Work function and surface energy for a set of films that contain niobium

Calculations with r2SCAN, carried out in GPAW, provide the work function and surface energy of the 11 films that contain niobium listed in the table below.

| crystal | crystal structure | film | work function (eV) | surface energy (J/m²) |
|---|---|---|---|---|
| TaNbCN(11-20) | P3m1 | 8.9 Å | 4.31 | 2.824 |
| Nb3Al8(100) | C2/m | 13.8 Å | 3.98 | 1.983 |
| NbC(001) | rock salt | 6.7 Å | 3.51 | 1.547 |
| NbAlNi2(110) | Heusler | 6.3 Å | 4.33 | 2.104 |
| NbAlCo2(110) | P4/mmm | 5.9 Å | 4.36 | 2.453 |
| TaNbAsP(010) | Imm2 | 6.8 Å | 4.80 | 2.569 |
| TaNb2Al9(001) | Immm | 17.2 Å | 4.36 | 2.120 |
| NbVC(11-20) | P3m1 | 7.5 Å | 3.39 | 3.190 |
| NbAl3(100) | I4/mmm | 9.6 Å | 4.38 | 2.170 |
| NbN(110) | I4_1md | 4.1 Å | 2.76 | 2.834 |
| NbRh(110) | P4/mmm | 8.0 Å | 4.37 | 2.630 |

No clear connection between the surface energy and the work function can be discerned in these data. TaNbCN(11-20) and NbN(110) have nearly the same surface energy (2.824 J/m² and 2.834 J/m²), yet their work function differs clearly (4.31 eV against 2.76 eV).